Calculations with WC in PySCF give the maximum atomic spin moments of the 8 crystals that contain cobalt listed in the table below. Before these calculations were made, the structures were relaxed with PBEsol, a different method. One column stands apart: the mean atomic mass is fixed by the formula and is not a result of the calculations.

```
crystal	mean atomic mass (u)	max. spin moment of an atom (μB)
GdCo5 (P6/mmm)	75.32	6.770
MnCo2Si (Heusler)	50.22	3.216
FeCo2Si (Heusler)	50.45	2.938
Fe2CoNi (Pmmm)	57.33	2.688
FeCo (R-3m)	57.39	2.549
CoNiCu (P3m1)	60.39	1.648
CoCu (WC type)	61.24	1.637
CoSi (CsCl type)	43.51	0.632
```

Between the maximum atomic spin moment and the mean atomic mass no clear relation can be seen in this table. Of all the crystals in the table, GdCo5 has the largest maximum atomic spin moment, 6.770 μB, and CoSi the smallest, 0.632 μB.